### Calculated volume per atom and density of crystals that contain cadmium

For this exercise, 16 crystals that contain cadmium were calculated with PBEsol in VASP, and the table gives their volume per atom and density.

\begin{tabular}{lrr}
\hline
crystal & volume per atom (Å³) & density (g/cm³) \\
\hline
HgCdSe2 (Cm) & 28.639 & 6.83 \\
Cd3Pd (Cu3Au type) & 18.131 & 10.16 \\
V6CdGe (Pm-3) & 13.785 & 7.39 \\
MnZnCd2O4 (P3m1) & 14.244 & 5.96 \\
Cd3TeSeS (Pmm2) & 28.862 & 5.52 \\
CdAu2SiS4 (I-42m) & 21.316 & 6.45 \\
Ga4CdAs4S (R3m) & 23.053 & 5.21 \\
Ga4CdSb4Se (R3m) & 28.505 & 5.58 \\
CdAg2SnSe2S2 (Fmm2) & 25.427 & 5.46 \\
ScNbCd2O6 (P4/mmm) & 12.722 & 5.99 \\
CdWSe4 (Pnc2) & 22.603 & 7.50 \\
Cd6HgPbSe8 (Pm) & 29.473 & 6.04 \\
CdPbSe2 (P4/mmm) & 25.433 & 7.79 \\
Ti2CdNiO6 (R3) & 10.703 & 5.63 \\
Sc2Cd3SnO8 (Cm) & 13.833 & 5.78 \\
Mg2CdGeO4 (Cm) & 12.625 & 4.89 \\
\hline
\end{tabular}

For this set, the volume per atom and the density appear to be unrelated. The density of a crystal equals its mean atomic mass over its volume per atom. Taking the mass in u and the volume in Å³, we multiply by 1.6605 to obtain g/cm³.